For 10 crystals of space group Pa-3, transverse speed of sound and Poisson's ratio were calculated with PBE+D3(BJ) in VASP and are tabulated below.

| crystal | transverse speed of sound (km/s) | Poisson's ratio |
|---|---|---|
| ZrTe2 | 1.75 | 0.37 |
| PtSe2 | 1.91 | 0.37 |
| TaSe2 | 1.97 | 0.36 |
| ZrSe2 | 2.15 | 0.36 |
| TiS2 | 3.27 | 0.35 |
| HfSe2 | 2.01 | 0.34 |
| HfS2 | 2.47 | 0.34 |
| NiTe2 | 2.12 | 0.32 |
| PtAs2 | 2.91 | 0.25 |
| RuSe2 | 3.49 | 0.23 |

Crystals with a higher Poisson's ratio mostly have a lower transverse speed of sound. One departure: TiS2 exceeds NiTe2 in Poisson's ratio (0.35 against 0.32), while its transverse speed of sound of 3.27 km/s is higher than the 2.12 km/s of NiTe2.